Here you find 19 crystals that contain zirconium. For each of them, the density, volume per atom and formation energy were calculated with PET-MAD-S 1.6 in UPET 0.3.1, and the table shows the results.

```
crystal,density (g/cm³),volume per atom (Å³),formation energy (eV/atom)
ZrHf9 (P-6m2),12.46,22.62,-0.001
ZrHfN2 (Fdd2),10.49,11.78,-1.950
Zr2Ir (I4/mcm),10.20,20.34,-0.731
ZrHf2TiN4 (Cm),10.15,11.29,-1.938
ZrHfTiN3 (P2_1/m),8.94,11.13,-1.942
Zr10AlGaSn6 (P-31m),7.39,21.50,-0.706
ZrHf3Si4C8 (Cm),6.83,12.70,-0.217
ZrV3N4 (I4/mmm),6.45,9.65,-1.283
ZrTiN2 (C2/m),6.37,10.89,-1.933
Ca4ZrHf3Te12 (P-1),6.19,31.08,-1.281
ZrSiGe (Fdd2),6.07,17.50,-0.531
ZrTiSiGe (P2_1/m),5.91,16.84,-0.801
ZrTi3N4 (C2/m),5.90,10.24,-1.948
ZrSi (Pnma),5.60,17.70,-0.997
Zr2HfS6 (P-3m1),5.27,19.36,-1.540
Zr4Se5S3 (P1),5.19,22.82,-1.573
ZrTiSi2 (Cmmm),4.98,16.29,-0.507
ZrTiV4Si12 (P2),4.71,13.33,-0.438
ZrHfS4 (Imma),4.68,23.55,-1.832
```

The highest density in the table belongs to ZrHf9 and the lowest density to ZrHfS4. No clear connection between the density and the volume per atom can be seen in this table. Recall that density is mean atomic mass over volume per atom. If the mass is given in u and the volume in Å³, a factor of 1.6605 converts the result to g/cm³. Compare Ca4ZrHf3Te12 and ZrSiGe. Their density is almost equal, at 6.19 g/cm³ and 6.07 g/cm³, while the volume per atom is 31.08 Å³ for Ca4ZrHf3Te12 and 17.50 Å³ for ZrSiGe. On average, the density is 5.05 g/cm³ for the 3 crystals that contain sulfur. For the remaining crystals it is 7.42 g/cm³.